All values in the table were calculated with PET-OMAD-S using UPET 0.3.1. They cover the Debye temperature, minimum optical phonon frequency and Poisson's ratio of 10 crystals of space group Pmmm.

```
crystal      elastic Debye temperature (K)  min. optical phonon at Γ (cm⁻¹)  Poisson's ratio
CsSnI2Cl                               115                           −44.04           0.3409
Ta2SiGe                                300                          −103.49           0.3437
GaCdPd10As2                            315                            74.79           0.3397
TaNbW2                                 267                           128.83           0.3658
In3Ag12Au                              211                            34.37           0.3712
YVB4                                   815                           245.65           0.1971
YTaB4                                  709                           181.94           0.1655
CaZn2SbN                               345                            71.17           0.2587
Nb3Al5                                 506                           140.96           0.2427
YNbB4                                  828                           208.77           0.1575
```

A higher Debye temperature mostly goes with a lower Poisson's ratio. TaNbW2 has a higher Debye temperature than CsSnI2Cl, 267 K against 115 K, but a higher Poisson's ratio, 0.3658 against 0.3409. This runs against the trend. Averaged over the 3 crystals that contain yttrium, the Poisson's ratio is 0.1734, against 0.3232 for the rest. Replacing one element by the next one down its group does not shift the Poisson's ratio consistently: YVB4 0.1971, YNbB4 0.1575, YTaB4 0.1655. In3Ag12Au marks the upper end of the Poisson's ratio range with 0.3712, and YNbB4 the lower end with 0.1575. Phonon frequencies listed as negative are imaginary. Where they occur, the structure is not stable as given.